### Crystals of space group P-4m2 that contain tin: lattice parameter c and mean nearest-neighbour distance

The table below gives the calculated lattice parameter c and mean nearest-neighbour distance of 8 crystals of space group P-4m2 that contain tin, obtained with LDA in Quantum ESPRESSO. The mean atomic mass is not a calculated result but follows from the formula.

| crystal | c (Å) | mean nearest-neighbour distance (Å) | mean atomic mass (u) |
|---|---|---|---|
| Si3Sn | 5.69 | 2.4149 | 50.7 |
| SiGeSn2 | 5.99 | 2.5911 | 84.5 |
| BeSnS2 | 6.34 | 2.2587 | 48.0 |
| Si2GeSn | 5.74 | 2.4490 | 61.9 |
| SiGe2Sn | 5.79 | 2.4601 | 73.0 |
| Ge2SnC | 5.94 | 2.1965 | 69.0 |
| Ge2SnPb | 6.16 | 2.6514 | 117.8 |
| ZnSnSe2 | 6.61 | 2.5404 | 85.5 |

The mean atomic mass generally follows the mean nearest-neighbour distance: where one is larger, the other is usually higher. Not every pair fits. Si3Sn has a mean nearest-neighbour distance of 2.4149 Å and Ge2SnC one of 2.1965 Å, yet the mean atomic mass of Si3Sn (50.7 u) is lower than that of Ge2SnC (69.0 u).